Listed below are 13 crystals of space group P4/nmm, each with its elastic constant C12, shear modulus, maximum zone-centre phonon frequency without LO shift and Poisson's ratio, all calculated with PET-MAD-S 1.6 as implemented in UPET.

```
crystal	C12 (GPa)	shear modulus (GPa)	max. phonon at Γ, no LO shift (cm⁻¹)	Poisson's ratio
NaAgSe	17.4	16.81	171.21	0.3053
BaCdBiF	13.9	17.01	213.01	0.2934
LaGaRu	60.1	27.49	220.05	0.2448
NaCdSi	22.1	14.24	220.22	0.2580
TaPdGe	155.7	19.62	233.73	0.4386
BaGaGeF	32.9	18.76	262.87	0.3150
TaRuGe	91.6	95.84	268.49	0.2727
TiRuGe	98.5	75.55	333.56	0.2851
WSe3	71.3	14.02	335.49	0.2949
WS3	85.3	23.57	539.07	0.2722
ScInN2	69.6	122.29	594.35	0.2370
HfTiN2	204.4	138.94	599.03	0.2468
WO3	168.5	85.62	1022.94	0.2555
```

- The table shows a broad tendency for the elastic constant C12 to follow the maximum zone-centre phonon frequency without LO shift: where the maximum zone-centre phonon frequency without LO shift is higher, the elastic constant C12 is usually higher too.
- ScInN2 departs from this trend. Its maximum zone-centre phonon frequency without LO shift is higher than that of TaPdGe (594.35 cm⁻¹ against 233.73 cm⁻¹), yet its elastic constant C12 is lower (69.6 GPa against 155.7 GPa).
- A regular decrease in the maximum zone-centre phonon frequency without LO shift is seen when a single element is replaced by heavier members of its group: WO3 1022.94 cm⁻¹, WS3 539.07 cm⁻¹, WSe3 335.49 cm⁻¹.
- The maximum zone-centre phonon frequency without LO shift is highest for WO3, at 1022.94 cm⁻¹, and lowest for NaAgSe, at 171.21 cm⁻¹.
- The mean maximum zone-centre phonon frequency without LO shift is 632.50 cm⁻¹ among the 3 crystals that contain tungsten and 311.65 cm⁻¹ among those that do not.